Below are 8 films with (11-20) faces that contain nitrogen with their ionisation energy, band gap and electron affinity. The values come from calculations with PBE, run in GPAW.

```
crystal           crystal structure    film  ionisation energy (eV)  band gap (eV)  electron affinity (eV)
InN(11-20)                 wurtzite  10.7 Å                     5.3          0.342                     5.0
ZnSnN2(11-20)                   R3m   8.5 Å                     5.1          0.176                     5.0
InBPN(11-20)                    R3m   6.8 Å                     4.9          0.549                     4.4
Ga2PN(11-20)                    R3m   7.1 Å                     5.3          0.981                     4.3
Sc2AlInN4(11-20)               P3m1   6.9 Å                     4.5          1.535                     2.9
AlBN2(11-20)                    R3m   7.2 Å                     4.8          2.031                     2.8
YScInN3(11-20)                 P3m1  10.1 Å                     3.7          0.961                     2.7
NaGeN(11-20)                 P6_3mc   9.3 Å                     3.1          0.943                     2.2
```

The ionisation energy and the electron affinity tend to go together. A higher ionisation energy usually comes with a larger electron affinity. Ga2PN(11-20) and ZnSnN2(11-20) go against this. The ionisation energy of Ga2PN(11-20) is higher, 5.3 eV against 5.1 eV. Yet its electron affinity is smaller, 4.3 eV against 5.0 eV.